Table of mean nearest-neighbour distance, work function, density of states near the Fermi level and surface energy for films with (11-20) faces

All values of mean nearest-neighbour distance, work function, density of states near the Fermi level and surface energy in this table come from PBEsol calculations performed with GPAW on 8 films with (11-20) faces.

| crystal | crystal structure | film | mean nearest-neighbour distance (Å) | work function (eV) | DOS within 0.2 eV of the Fermi level (states/eV per atom) | surface energy (J/m²) |
|---|---|---|---|---|---|---|
| AlCoRh(11-20) | P3m1 | 4.0 Å | 2.43 | 4.3 | 1.149 | 2.2 |
| VGe2Sb(11-20) | R3m | 5.5 Å | 2.52 | 4.3 | 0.522 | 0.7 |
| CaGe2(11-20) | P6_3mc | 4.0 Å | 2.58 | 3.4 | 0.326 | 0.8 |
| PtTe2(11-20) | CdI2 type | 6.1 Å | 2.61 | 5.0 | 0.448 | 0.8 |
| LiIr(11-20) | WC type | 7.9 Å | 2.56 | 3.6 | 0.794 | 2.1 |
| InCuAgSn(11-20) | P3m1 | 8.5 Å | 2.62 | 4.3 | 0.339 | 0.5 |
| TaMoC2(11-20) | P-6m2 | 5.9 Å | 2.07 | 4.2 | 0.688 | 3.3 |
| AlCu(11-20) | R-3m | 6.9 Å | 2.53 | 4.4 | 0.376 | 1.3 |

With 3.3 J/m², TaMoC2(11-20) shows the highest surface energy in the table, while the lowest surface energy, 0.5 J/m², belongs to InCuAgSn(11-20). There is a general tendency for the surface energy to be lower where the mean nearest-neighbour distance is larger. This does not hold for LiIr(11-20) compared with VGe2Sb(11-20). With a larger mean nearest-neighbour distance, 2.56 Å versus 2.52 Å, LiIr(11-20) nonetheless has a higher surface energy, 2.1 J/m² versus 0.7 J/m². Despite nearly equal mean nearest-neighbour distance (2.58 Å for CaGe2(11-20), 2.56 Å for LiIr(11-20)), these two crystals differ clearly in surface energy (0.8 J/m² and 2.1 J/m²).